**Results for crystals that contain carbon: minimum direct gap, effective electron mass and effective hole mass**

This memo reports the minimum direct gap, effective electron mass and effective hole mass of 8 crystals that contain carbon. All values were calculated with rVV10 using VASP.

| crystal | structure | minimum direct gap (eV) | electron mass (mₑ) | hole mass (mₑ) |
|---|---|---|---|---|
| C5F4 | P2_1/c | 2.9 | 6.6 | 6.5 |
| H11C16N3 | P-1 | 1.8 | 5.4 | 2.4 |
| H21C20 | P-1 | 1.6 | 3.4 | 3.7 |
| C8NCl4 | P-1 | 1.1 | 3.2 | 4.3 |
| H11C19 | P2_1/c | 1.3 | 2.8 | 2.7 |
| TeH27C17 | P-1 | 2.0 | 1.5 | 1.7 |
| TeH4CN2 | P2_12_12 | 1.8 | 1.2 | 0.9 |
| TeH4CN2 | Pnma | 2.4 | 1.1 | 1.6 |

Of the crystals in the table, C5F4 has the largest effective electron mass, at 6.6 mₑ, and TeH4CN2 (Pnma) has the smallest, at 1.1 mₑ. As a rule, though not without exceptions, the crystals with the larger effective hole mass are also those with the larger effective electron mass. One exception is C8NCl4, compared with H11C16N3. Although the effective hole mass of C8NCl4 is larger (4.3 mₑ against 2.4 mₑ), its effective electron mass (3.2 mₑ) is smaller than that of H11C16N3 (5.4 mₑ).